This table covers 9 crystals of space group C2/c that contain oxygen. Their density and net spin moment per atom were calculated in VASP at the PBE level. Calculations of this kind do not show whether all of these crystals can be made, and some exist only on paper.

| crystal | density (g/cm³) | net moment per atom (μB) |
|---|---|---|
| CdCoO3 | 6.315 | 0.200 |
| MgRuO3 | 4.904 | 0.399 |
| YMn2O4 | 4.740 | 1.286 |
| ZnNiSi2O6 | 4.088 | 0.200 |
| CaNiSi2O6 | 3.690 | 0.200 |
| CoP2O6 | 3.397 | 0.333 |
| NaTiSi2O6 | 3.310 | 0.100 |
| NiH2SO5 | 3.236 | 0.222 |
| Li2CrO3 | 3.095 | 0.333 |

Of all entries, CdCoO3 has the highest density, at 6.315 g/cm³, and Li2CrO3 the lowest, at 3.095 g/cm³. For these crystals, knowing the density says little about the net spin moment per atom.